For 7 crystals of three elements, the Fermi velocities given below were calculated with PBE+D3 in VASP. All structures were first relaxed with PBEsol and then used for these calculations. The mean atomic mass is not a calculated result but follows directly from the chemical formula.

```
crystal          mean atomic mass (u)  mean Fermi velocity (×10⁵ m/s)
GeSn2C (P3m1)                   80.52                            4.20
InAuTe2 (R3m)                  141.75                            4.26
CaCO (I4mm)                     22.70                            4.57
Si2GeC (P3m1)                   35.20                            5.30
Li2CdAg (F-43m)                 58.54                            9.44
CuAuSn2 (P-3m1)                124.48                           11.41
InCuAg2 (I-4m2)                 98.53                           12.26
```

At the top of the Fermi velocity scale stands InCuAg2 with 12.26 ×10⁵ m/s, at the bottom GeSn2C with 4.20 ×10⁵ m/s. Ranked by Fermi velocity, the crystals show no orderly sequence in mean atomic mass. Crystals that contain carbon, 3 in number, average 4.69 ×10⁵ m/s in Fermi velocity, while the remainder average 9.34 ×10⁵ m/s.